The table holds 20 crystals of the CdI2 type. It lists their lattice parameter c and density of states near the Fermi level. VASP was used to compute these with LDA.

| crystal | c (Å) | DOS within 0.2 eV of the Fermi level (states/eV per atom) |
|---|---|---|
| NbS2 | 5.6710 | 0.52 |
| Ag2F | 5.6847 | 0.12 |
| PtTe2 | 5.0834 | 0.41 |
| SnTe2 | 5.6494 | 0.53 |
| TiS2 | 5.4501 | 0.22 |
| TiSe2 | 5.7963 | 0.32 |
| RuSe2 | 5.1462 | 1.17 |
| GeSe2 | 5.8039 | 0.31 |
| ZrTe2 | 6.4918 | 0.34 |
| Ta2W | 2.8030 | 0.91 |
| SiTe2 | 6.5260 | 0.47 |
| TiBr2 | 6.5241 | 0.76 |
| Hg2H | 4.4151 | 0.24 |
| Co2Pd | 6.1423 | 0.89 |
| AsTe2 | 5.4225 | 0.62 |
| MoS2 | 5.7860 | 0.41 |
| ZnAl2 | 6.8373 | 0.34 |
| Na2H | 5.9812 | 0.17 |
| PtSe2 | 4.7640 | 0.26 |
| TiNb2 | 2.8199 | 1.42 |

The density of states near the Fermi level ranges from 0.12 states/eV per atom to 1.42 states/eV per atom. The low end is Ag2F. The high end is TiNb2. The density of states near the Fermi level does not follow the lattice parameter c in any clear way here.